**Results for crystals that contain indium: calculated density, band gap and volume per atom**

The table below lists the density, band gap and volume per atom of 8 crystals that contain indium, calculated with vdW-DF-cx in VASP. The column for mean atomic mass is derived from the chemical formulae rather than from the calculations.

```
crystal    structure  mean atomic mass (u)  density (g/cm³)  band gap (eV)  volume per atom (Å³)
In2AuSn        P-6m2                136.33            9.461            0.0                23.928
In2Co         I4/mcm                 96.19            8.793            0.0                18.166
InMo       CsCl type                105.38            9.955            0.0                17.579
In2PN          P-3m1                 68.66            6.838            0.0                16.672
TaInPb2O6     P4/mmm                 80.62            9.684            1.5                13.824
InAlN2          P3m1                 42.45            5.429            0.9                12.985
Y2Sc2InN5       C2/m                 45.26            5.860            0.7                12.824
InAlN2          R-3m                 42.45            6.717            1.9                10.495
```

For most pairs of crystals in the table, the one with the higher density also has the higher mean atomic mass. InMo and In2AuSn go against this tendency. InMo has the higher density of the two (9.955 g/cm³ against 9.461 g/cm³). Yet its mean atomic mass is lower: 105.38 u against 136.33 u.

Of the two, In2AuSn is less dense even though its atoms are heavier. The reason is the volume per atom, 23.928 Å³ for In2AuSn and 17.579 Å³ for InMo. The highest density in the table belongs to InMo, with 9.955 g/cm³. At the other end of the range lies InAlN2 (P3m1), with 5.429 g/cm³.